Minimum optical phonon frequency, lattice parameter a and maximum zone-centre phonon frequency without LO shift for a set of crystals of the Cu3Au type

We report calculated minimum optical phonon frequency, lattice parameter a and maximum zone-centre phonon frequency without LO shift for 13 crystals of the Cu3Au type. Calculations used PET-OMat-S in UPET.

| crystal | min. optical phonon at Γ (cm⁻¹) | a (Å) | max. phonon at Γ, no LO shift (cm⁻¹) |
|---|---|---|---|
| La3In | 41 | 5.07 | 96.6 |
| ScGa3 | 123 | 4.12 | 234.4 |
| LuPd3 | 107 | 4.08 | 167.9 |
| FeAg3 | 99 | 4.06 | 175.0 |
| CoAu3 | 73 | 4.04 | 152.1 |
| Ga3Rh | 28 | 3.95 | 183.1 |
| TiPt3 | 101 | 3.95 | 168.2 |
| AlPt3 | 96 | 3.92 | 205.2 |
| AlPd3 | 113 | 3.90 | 225.0 |
| FePd3 | 129 | 3.89 | 206.9 |
| Ni3Ge | 165 | 3.57 | 286.5 |
| MnNi3 | 211 | 3.56 | 287.0 |
| AlNi3 | 205 | 3.55 | 331.4 |

Crystals with a higher minimum optical phonon frequency tend to have a higher maximum zone-centre phonon frequency without LO shift. For LuPd3 and Ga3Rh the trend does not hold: LuPd3 has the higher minimum optical phonon frequency (107 cm⁻¹, 28 cm⁻¹ for Ga3Rh), and its maximum zone-centre phonon frequency without LO shift of 167.9 cm⁻¹ is lower than the 183.1 cm⁻¹ of Ga3Rh.

Another exception concerns TiPt3 and AlPt3. Although TiPt3 has the higher minimum optical phonon frequency of the two (101 cm⁻¹ against 96 cm⁻¹), the maximum zone-centre phonon frequency without LO shift of TiPt3 is lower (168.2 cm⁻¹ against 205.2 cm⁻¹). AlNi3 has the highest maximum zone-centre phonon frequency without LO shift in the table (331.4 cm⁻¹), and La3In has the lowest maximum zone-centre phonon frequency without LO shift (96.6 cm⁻¹).